### Results for crystals that contain sulfur: minimum direct gap and effective hole mass

For 7 crystals that contain sulfur, minimum direct gap and effective hole mass were calculated with PBE in GPAW and are given in the table. The crystal structures had been relaxed with r2SCAN+D3(BJ) beforehand. Unlike the other columns, the mean atomic mass followed directly from the formula.

<table>
<tr><th>crystal</th><th>structure</th><th>minimum direct gap (eV)</th><th>hole mass (mₑ)</th><th>mean atomic mass (u)</th></tr>
<tr><td>SnSeS</td><td>P3m1</td><td>1.1</td><td>0.85</td><td>77</td></tr>
<tr><td>ZrPtSe2S2</td><td>Pm</td><td>0.7</td><td>0.70</td><td>85</td></tr>
<tr><td>In4TeSe2S</td><td>Cm</td><td>0.5</td><td>0.21</td><td>97</td></tr>
<tr><td>HfSeS</td><td>P3m1</td><td>1.6</td><td>0.31</td><td>97</td></tr>
<tr><td>ZrS2</td><td>P6_3mc</td><td>1.4</td><td>0.86</td><td>52</td></tr>
<tr><td>HfS2</td><td>CdI2 type</td><td>1.9</td><td>0.77</td><td>81</td></tr>
<tr><td>HfS2</td><td>P6_3mc</td><td>1.9</td><td>0.79</td><td>81</td></tr>
</table>

On the whole, a larger effective hole mass went with a lower mean atomic mass in this table.